**A survey of transverse speed of sound, mean nearest-neighbour distance and Young's modulus in crystals that contain zinc**

For 8 crystals that contain zinc, we collect here the transverse speed of sound, mean nearest-neighbour distance and Young's modulus as calculated with PBEsol+D3(BJ) using SIESTA 5.4.2.

| crystal | structure | transverse speed of sound (km/s) | mean nearest-neighbour distance (Å) | Young's modulus (GPa) |
|---|---|---|---|---|
| ZnSnO3 | R32 | 3.02 | 2.032 | 165.45 |
| MgZnGe2As4 | I-4 | 2.52 | 2.453 | 79.76 |
| MgZnIn4S8 | F-43m | 2.37 | 2.462 | 67.05 |
| Zn5Te2S3 | I-4m2 | 2.21 | 2.423 | 65.74 |
| CdZnS2 | P-4m2 | 2.22 | 2.373 | 64.68 |
| ZnSe | zinc blende | 2.03 | 2.437 | 61.72 |
| Zn4Te2SeS | P-42m | 2.06 | 2.437 | 60.80 |
| ZnHgSe2 | P-4m2 | 1.49 | 2.499 | 44.60 |

Broadly, crystals with a higher transverse speed of sound also tend to have a higher Young's modulus. Not every crystal follows this pattern. Compare CdZnS2 and Zn5Te2S3, whose transverse speed of sound values are 2.22 km/s and 2.21 km/s, respectively. Although the transverse speed of sound of CdZnS2 is higher, its Young's modulus (64.68 GPa) is lower than that of Zn5Te2S3 (65.74 GPa). Of the crystals in the table, 3 contain selenium. Their mean transverse speed of sound is 1.86 km/s, against 2.47 km/s for the others.